Using the unnamed code with HSE06, we computed the density and maximum zone-centre phonon frequency without LO shift of 15 crystals that contain cobalt. The table gives the values.

| crystal | density (g/cm³) | max. phonon at Γ, no LO shift (cm⁻¹) |
|---|---|---|
| CoSnO3 (R-3) | 6.59 | 643.49 |
| NbAl5Co4 (P4/mmm) | 6.34 | 446.67 |
| Al3Co4Si (R3) | 6.33 | 440.29 |
| Al3Co (P6_3/mmc) | 4.26 | 408.77 |
| V2Co (I4/mcm) | 7.31 | 357.99 |
| V7Co (I4/mmm) | 6.91 | 337.84 |
| MnCo5Ni2 (I4/mmm) | 8.22 | 314.78 |
| FeCo (CsCl type) | 8.07 | 274.92 |
| Ti3Co2Cu (P4/mmm) | 6.79 | 258.88 |
| InCo4Sn2Sb (I4/mmm) | 8.79 | 247.90 |
| Nb3Co2Cu (P4/mmm) | 9.04 | 237.84 |
| CoNi (CsCl type) | 8.50 | 237.40 |
| In2Co (P4/mmm) | 8.41 | 228.53 |
| ZrCo (CsCl type) | 7.32 | 196.55 |
| CoAg3 (Cu3Au type) | 9.54 | 173.78 |

Crystals with a higher maximum zone-centre phonon frequency without LO shift mostly had a lower density, though not in every case. The trend did not hold for InCo4Sn2Sb and ZrCo: InCo4Sn2Sb had the higher maximum zone-centre phonon frequency without LO shift (247.90 cm⁻¹, against 196.55 cm⁻¹ for ZrCo), but its density, 8.79 g/cm³, was higher than that of ZrCo, 7.32 g/cm³. We saw the same kind of deviation for CoSnO3 and Al3Co. Here CoSnO3 showed the higher maximum zone-centre phonon frequency without LO shift (643.49 cm⁻¹, compared with 408.77 cm⁻¹ for Al3Co), but the density computed for CoSnO3, 6.59 g/cm³, was higher than the 4.26 g/cm³ computed for Al3Co. The highest density in the table was found for CoAg3, at 9.54 g/cm³. The lowest density was that of Al3Co, at 4.26 g/cm³. Averaged over the 3 crystals that contain aluminium, the density was 5.64 g/cm³. For the remaining crystals the mean was 7.96 g/cm³.